We begin with a table of 8 films with (10-10) faces. It shows the ionisation energy and minimum direct gap of each crystal, calculated in GPAW with rSCAN. The geometry of each crystal was fixed in advance by a relaxation with PBEsol.

```
crystal           crystal structure                    film  ionisation energy (eV)  minimum direct gap (eV)
LiGaS2(10-10)                 P-3m1                  18.3 Å                    6.67                    1.831
Sc2GaInO6(10-10)              P-3m1                   5.8 Å                    6.21                    2.217
GaInCu2O4(10-10)              P-3m1                   8.2 Å                    5.10                    1.105
GaAs(10-10)                wurtzite                  13.8 Å                    5.19                    1.221
GaP(10-10)                        –  10 Å, P at the surface                    5.55                    1.804
AlP(10-10)                 wurtzite                  16.7 Å                    6.01                    2.272
BP(10-10)                  wurtzite                   8.3 Å                    5.34                    1.943
Ge(10-10)                  P6_3/mmc         6.9 Å, H-capped                    4.67                    1.230
```

The ionisation energy ranges from 4.67 eV for Ge(10-10) to 6.67 eV for LiGaS2(10-10). When we compare ionisation energy and minimum direct gap, we find that the two tend to rise together: a higher ionisation energy mostly goes with a larger minimum direct gap. The tendency does not hold for every pair. Compare LiGaS2(10-10) and AlP(10-10): LiGaS2(10-10) has the higher ionisation energy (6.67 eV against 6.01 eV), while its minimum direct gap is smaller (1.831 eV against 2.272 eV).